**Maximum zone-centre phonon frequency without LO shift, minimum optical phonon frequency, mean nearest-neighbour distance and density in a set of crystals that contain nitrogen**

Listed below are 14 crystals that contain nitrogen together with their maximum zone-centre phonon frequency without LO shift, minimum optical phonon frequency, mean nearest-neighbour distance and density, each obtained from a PBEsol+D3 calculation in SIESTA.

| crystal | structure | max. phonon at Γ, no LO shift (cm⁻¹) | min. optical phonon at Γ (cm⁻¹) | mean nearest-neighbour distance (Å) | density (g/cm³) |
|---|---|---|---|---|---|
| In2AsN | P-4m2 | 405.6 | 58.72 | 2.33 | 6.2 |
| Ga3As2N | I-4m2 | 442.4 | 59.49 | 2.25 | 5.6 |
| MgGeN2 | R-3m | 672.7 | 221.30 | 2.09 | 5.5 |
| Sn3N4 | P6_3/m | 768.7 | -110.23 | 2.05 | 5.8 |
| CuSbN2 | I-42d | 568.0 | 63.53 | 2.04 | 6.7 |
| AlN | NiAs type | 796.0 | 207.03 | 2.04 | 4.0 |
| Li4NF | I4_1/a | 665.3 | 122.55 | 1.91 | 1.8 |
| CuAsN2 | I-42d | 679.5 | 83.46 | 1.90 | 6.2 |
| AlN | wurtzite | 728.5 | 236.37 | 1.89 | 3.3 |
| ZnSiN2 | R3m | 1017.9 | 148.79 | 1.78 | 4.9 |
| KNO2 | Imm2 | 1312.1 | 99.46 | 1.65 | 2.0 |
| NaNO2 | Imm2 | 1320.9 | 133.94 | 1.57 | 2.2 |
| LiNO2 | Imm2 | 1335.3 | 148.90 | 1.51 | 2.2 |
| SiBPN4 | R3 | 1384.7 | 161.58 | 1.50 | 2.5 |

Of the crystals listed, CuSbN2 has the highest density, at 6.7 g/cm³, and Li4NF the lowest density, at 1.8 g/cm³. The mean nearest-neighbour distance and the density broadly rise together: entries whose mean nearest-neighbour distance is larger mostly have a density that is higher too. One departure from the trend involves Li4NF and SiBPN4. The mean nearest-neighbour distance is 1.91 Å for Li4NF and 1.50 Å for SiBPN4, whereas the density is 1.8 g/cm³ and 2.5 g/cm³ respectively, so the density of Li4NF is lower despite its larger mean nearest-neighbour distance. Ga3As2N and CuSbN2 also run against the tendency, in that the larger mean nearest-neighbour distance belongs to Ga3As2N (2.25 Å, against 2.04 Å for CuSbN2), while the density of Ga3As2N, 5.6 g/cm³, is lower than the 6.7 g/cm³ found for CuSbN2. A negative value in the table below should be read as an imaginary frequency, and it shows that the structure is not stable as it stands.